The following table holds calculated density of states near the Fermi level, outward shift of the neighbours and defect formation energy for 11 point defects in crystals that contain silicon. The unnamed code was used with PBEsol for all of them.

```
crystal      crystal structure                                                      defect  DOS within 0.4 eV of the Fermi level (states/eV per atom)  mean outward shift of neighbours (Å)  defect formation energy (eV)
CrSi                     P2_13                                Cr vacancy, cell of 31 atoms                                                        0.9                                -0.036                           1.0
ThFe2Si2                I4/mmm                                Si vacancy, cell of 24 atoms                                                        0.8                                -0.216                           4.4
Ti4Ni3IrSi4                 Pm  Ti vacancy (next to 2 Ir, 4 Ni and 5 Si), cell of 23 atoms                                                        0.7                                -0.030                           3.9
Ti3MoSi2C6                  C2                   C vacancy (site 1 of 3), cell of 35 atoms                                                        0.5                                -0.093                           1.0
Hf2V2SiGe                 P4mm                         Si-on-Ge antisite, cell of 24 atoms                                                        0.5                                -0.019                          -0.3
Co2PdPtSi4                  Pm  Co vacancy (next to 2 Co, 2 Pt and 6 Si), cell of 31 atoms                                                        0.3                                -0.030                           2.2
W4Si5Ge3                    Cm                  Ge vacancy (site 1 of 3), cell of 35 atoms                                                        0.3                                -0.058                           1.8
Si6GeC5                     Cm                  Si vacancy (site 2 of 6), cell of 35 atoms                                                        0.2                                 0.281                           5.7
Si2GeC                    P3m1            Ge-on-C antisite (site 2 of 2), cell of 32 atoms                                                        0.2                                 0.290                           0.1
Si7Ge                       R3           Ge-on-Si antisite (site 2 of 3), cell of 32 atoms                                                        0.1                                 0.045                           0.2
Si3GeSn2C4                 R3m            Ge-on-C antisite (site 3 of 4), cell of 30 atoms                                                        0.1                                 0.279                           0.0
```

The Ge-on-C antisite in Si2GeC has the largest outward shift of the neighbours, with 0.290 Å. The Si vacancy in ThFe2Si2 has the smallest, with -0.216 Å. The density of states near the Fermi level and the outward shift of the neighbours tend to move in opposite directions. There may be exceptions.

Not every pair follows the trend. For the Ti vacancy in Ti4Ni3IrSi4, the density of states near the Fermi level is 0.7 states/eV per atom and the outward shift of the neighbours is -0.030 Å. For the Ge vacancy in W4Si5Ge3, they are 0.3 states/eV per atom and -0.058 Å. So the Ti vacancy in Ti4Ni3IrSi4 has the higher density of states near the Fermi level but the larger outward shift of the neighbours. Take the 4 crystals that contain carbon. Their outward shifts of the neighbours average 0.189 Å. The remaining crystals average -0.049 Å.

The defect energies assume neutral defects. They also assume that atoms go to or come from the pure elements.